Using VASP 6.6.1 at the r2SCAN level, we calculated the degree of spin polarisation near the Fermi level, mean nearest-neighbour distance and density of 7 crystals that contain silicon. The table summarizes the results.

```
crystal                degree of spin polarisation (%)  mean nearest-neighbour distance (Å)  density (g/cm³)
CoNi2Pt3Si3 (I-4m2)                                 18                               2.3953             10.8
GaFe6Si (R-3m)                                      53                               2.4179              7.7
InFe6Si (R-3m)                                      42                               2.3952              7.8
HfCoIrSi2 (Cmme)                                     5                               2.3847             11.3
CdCuSiGeO6 (R3)                                    100                               1.8692              6.1
CoNiSi (half-Heusler)                               63                               2.3136              6.3
AlFe6Si (R-3m)                                      55                               2.4281              7.0
```

Sorting by density gives exactly the reverse of the order by degree of spin polarisation near the Fermi level. For the 3 crystals that contain cobalt, the degree of spin polarisation near the Fermi level averages 29 %, compared with 62 % for the rest.